Using GPAW, the mean nearest-neighbour distance, band gap and density of 9 crystals that contain aluminium were calculated with PW91. The results are set out in the table below.

| crystal | structure | mean nearest-neighbour distance (Å) | band gap (eV) | density (g/cm³) |
|---|---|---|---|---|
| AlN | zinc blende | 1.91 | 3.340 | 3.182 |
| Al2Ga2As3P | Fmm2 | 2.43 | 1.101 | 4.055 |
| Al4As3P | Amm2 | 2.44 | 1.353 | 3.310 |
| Al2SbP | Pmn2_1 | 2.45 | 0.589 | 3.435 |
| Al2CdS4 | spinel | 2.46 | 2.453 | 3.521 |
| TiAlNi2 | Heusler | 2.55 | 0.000 | 6.231 |
| Ti4Al3Si4Ge | C2 | 2.60 | 0.000 | 4.110 |
| HfAl2 | P6/mmm | 2.71 | 0.000 | 7.239 |
| LuAl3 | Cu3Au type | 2.96 | 0.000 | 5.766 |

The largest mean nearest-neighbour distance in the table belongs to LuAl3, at 2.96 Å, and the smallest to AlN, at 1.91 Å. By and large, the band gap falls as the mean nearest-neighbour distance rises in this table, so that a larger mean nearest-neighbour distance usually means a smaller band gap. The tendency has exceptions. One is Al2CdS4, which has a larger mean nearest-neighbour distance than Al2Ga2As3P (2.46 Å against 2.43 Å) but a band gap of 2.453 eV, larger than the 1.101 eV of Al2Ga2As3P. Al2SbP and Al2CdS4 have nearly the same mean nearest-neighbour distance (2.45 Å and 2.46 Å), but clearly different band gap (0.589 eV and 2.453 eV).

Calculations with PW91 generally underestimate band gaps compared with measurement.